We calculated the maximum gap near the Fermi level and change in volume per atom of 10 point defects in crystals that contain aluminium with LDA, using CP2K, and the results are collected in the table.

| crystal | crystal structure | defect | max. gap near the Fermi level (eV) | change in volume (%) |
|---|---|---|---|---|
| AlInCdO4 | R3m | 6.25% Cl, +1.5% biaxial strain in the (0001) plane | 0.547 | 4.23 |
| AlGaIn2P4 | P-4m2 | 12.5% Sn | 1.086 | 0.50 |
| InAlN2 | P3m1 | C-doped, cell of 36 atoms | 1.172 | 0.49 |
| Al2CdSe4 | I-4 | Ga-doped, cell of 35 atoms | 1.986 | 0.03 |
| Al7Sb6As | R3m | 3.57% Zn | 0.481 | -0.24 |
| AlIn3As2P2 | Pmm2 | 8.33% Hg | 0.417 | -0.24 |
| AlGaInP3 | P3m1 | Si-doped, cell of 36 atoms | 0.925 | -0.30 |
| AlGa5As2P4 | P3m1 | Zn-doped, cell of 36 atoms | 0.242 | -0.39 |
| Al2GaIn2Sb5 | Cm | 16.7% Hg | 0.349 | -0.40 |
| AlCdBiTe | R3m | P-doped, cell of 28 atoms | 0.288 | -2.36 |

The largest change in volume per atom in the table belongs to AlInCdO4 with 6.25% Cl, at 4.23 %, and the smallest to P-doped AlCdBiTe, at -2.36 %. On the whole, crystals with a larger maximum gap near the Fermi level also have a larger change in volume per atom, though the pattern is not without exceptions.

Ga-doped Al2CdSe4 does not fit this tendency: its maximum gap near the Fermi level is larger than that of AlInCdO4 with 6.25% Cl (1.986 eV against 0.547 eV), yet its change in volume per atom is smaller (0.03 % against 4.23 %). Grouping by whether they contain indium, we find a mean change in volume per atom of 0.71 % for the 6 that do and -0.74 % for those that do not.